Calculations with PET-OMat-S in UPET were performed for 14 crystals of two elements, and the resulting Debye temperature and elastic constant C44 are collected in the table below.

| crystal | structure | elastic Debye temperature (K) | C44 (GPa) |
|---|---|---|---|
| Ni2Ge3 | P-3m1 | 198.55 | 17 |
| LaIn3 | Cu3Au type | 203.81 | 26 |
| MnSe | wurtzite | 222.85 | 15 |
| LaAl | CsCl type | 267.88 | 47 |
| TaRu | P4/mmm | 282.87 | 58 |
| Sc7V | P-6m2 | 292.61 | 26 |
| TaAl | P4/mmm | 297.39 | 99 |
| Ru5Mo3 | R32 | 298.01 | 92 |
| CoCu | NiAs type | 408.68 | 54 |
| V3S2 | R32 | 429.11 | 66 |
| Co3Pd | R-3m | 436.30 | 74 |
| Co2Rh | CdI2 type | 464.78 | 88 |
| WO3 | ReO3 type | 588.42 | 68 |
| TiN | rock salt | 834.54 | 133 |

Of the crystals listed, TiN has the highest elastic constant C44, at 133 GPa, and MnSe the lowest, at 15 GPa. As a rule, the crystals with the higher Debye temperature are also those with the higher elastic constant C44.

This does not hold for WO3 and TaAl. The Debye temperature of WO3 is higher (588.42 K against 297.39 K), but its elastic constant C44 is lower (68 GPa against 99 GPa). The tendency is also not followed by V3S2 and Ru5Mo3. For V3S2, the Debye temperature (429.11 K) is higher than for Ru5Mo3 (298.01 K), but the elastic constant C44 (66 GPa) is lower than for Ru5Mo3 (92 GPa). Although the Debye temperature of Sc7V (292.61 K) is close to that of TaAl (297.39 K), their elastic constant C44 differs clearly: 26 GPa against 99 GPa.